# Worked example: defect formation energy, outward shift of the neighbours and maximum shift of a host atom of antimony vacancies

For this exercise we calculated the defect formation energy, outward shift of the neighbours and maximum shift of a host atom of 12 antimony vacancies with MACE-MPA-0, using MACE, and collected the results in the table.

| crystal | crystal structure | defect | defect formation energy (eV) | mean outward shift of neighbours (Å) | max. shift of a host atom (Å) |
|---|---|---|---|---|---|
| NaSbO2 | C2/c | Sb vacancy, cell of 31 atoms | 1.70 | 0.62 | 1.286 |
| Sb2Te2Se | – | Sb vacancy (next to 3 Se and 3 Te), sheet, cell of 34 atoms | 1.01 | 0.19 | 0.392 |
| Sb | R-3m | Sb vacancy, cell of 31 atoms | 1.11 | 0.13 | 0.154 |
| LaSb | rock salt | Sb vacancy, cell of 31 atoms | 2.66 | 0.12 | 0.124 |
| GeSb2Te3Se | – | Sb vacancy (next to 3 Se and 3 Te), sheet, cell of 27 atoms | 0.60 | 0.04 | 0.339 |
| BiSb3Te2Se4 | – | Sb vacancy (site 3 of 3), sheet, cell of 19 atoms | 1.56 | -0.01 | 0.253 |
| ThSbSe | P4/nmm | Sb vacancy, cell of 23 atoms | 0.87 | -0.06 | 0.209 |
| Hf2GaSb3 | P-4m2 | Sb vacancy (8-fold site), cell of 23 atoms | 1.91 | -0.14 | 0.332 |
| AlIn5Sb4N2 | Pm | Sb vacancy (site 1 of 4), cell of 23 atoms | 1.20 | -0.26 | 0.746 |
| Al2SbP | P-4m2 | Sb vacancy, cell of 31 atoms | 2.03 | -0.46 | 0.628 |
| Al3SbAs2 | Imm2 | Sb vacancy, cell of 29 atoms | 2.76 | -0.51 | 0.675 |
| In2SbP | R3m | Sb vacancy (site 1 of 2), cell of 31 atoms | 0.92 | -0.61 | 0.685 |

The defect formation energy is highest for the Sb vacancy in Al3SbAs2, at 2.76 eV, and lowest for the Sb vacancy in GeSb2Te3Se, at 0.60 eV. Knowing the defect formation energy of a crystal here tells us little about its outward shift of the neighbours.

The defects are neutral, and their energies are for atoms exchanged with the pure elements.